This screening covered 10 crystals of three elements. Their volume per atom and density were computed with PBE in VASP and are collected in the table. Mean atomic masses were not computed in this study but derived from the formulas.

| crystal | structure | mean atomic mass (u) | volume per atom (Å³) | density (g/cm³) |
|---|---|---|---|---|
| SrHgN | P4/mmm | 100.74 | 39.6 | 4.2 |
| GaBiSe4 | P4/mmm | 99.10 | 30.2 | 5.5 |
| NbSnSe4 | P4mm | 87.92 | 33.2 | 4.4 |
| Cs2NaP | P4/mmm | 79.95 | 51.4 | 2.6 |
| VSbS4 | F-43m | 50.16 | 17.6 | 4.7 |
| PtBF6 | R-3 | 39.98 | 10.5 | 6.3 |
| Rb2ZrH4 | P6mm | 38.03 | 18.1 | 3.5 |
| GaSi3S2 | Cmmm | 36.35 | 18.6 | 3.2 |
| AlGa2N3 | I-4m2 | 34.74 | 11.4 | 5.1 |
| ScB2P3 | R-3m | 26.58 | 14.7 | 3.0 |

Where the volume per atom is larger, the mean atomic mass is usually higher too. The trend has exceptions. Cs2NaP has a larger volume per atom than GaBiSe4 (51.4 Å³ against 30.2 Å³), yet its mean atomic mass, 79.95 u, is lower than that of GaBiSe4, 99.10 u. The tendency fails for GaSi3S2 and VSbS4 as well. Although GaSi3S2 is the one with the larger volume per atom, at 18.6 Å³ versus 17.6 Å³, its mean atomic mass of 36.35 u is lower than the 50.16 u of VSbS4. At the two ends of the volume per atom range stand Cs2NaP, at the top with 51.4 Å³, and PtBF6, at the bottom with 10.5 Å³.